This table gives calculated lattice parameter c, density and mean nearest-neighbour distance for 8 crystals of space group Fmm2. The method is r2SCAN+SOC, and the program is the unnamed code.

```
crystal	c (Å)	density (g/cm³)	mean nearest-neighbour distance (Å)
HfTa3Si2	8.7708	13.0	2.621
Nb4CN3	10.3145	8.0	2.225
Nb4C3N	10.4947	7.7	2.248
AlCu2Sn3	9.1666	7.4	2.756
ZnCu2PbSe2S2	11.1768	5.8	2.370
Al3Cu2Sn	8.5588	5.7	2.581
Ti3MoSi2	8.6422	5.4	2.552
Cs2PtCl3F3	9.8858	4.4	2.400
```

The largest lattice parameter c belongs to ZnCu2PbSe2S2 (11.1768 Å), the smallest lattice parameter c to Al3Cu2Sn (8.5588 Å). There is a tendency for the lattice parameter c to be smaller in crystals whose mean nearest-neighbour distance is larger. Compare AlCu2Sn3 with Al3Cu2Sn: a larger mean nearest-neighbour distance for AlCu2Sn3 (2.756 Å against 2.581 Å) comes with a larger lattice parameter c (9.1666 Å against 8.5588 Å). ZnCu2PbSe2S2 and Nb4CN3 also break the trend. The mean nearest-neighbour distance of ZnCu2PbSe2S2 is larger (2.370 Å vs. 2.225 Å), but its lattice parameter c is larger (11.1768 Å vs. 10.3145 Å).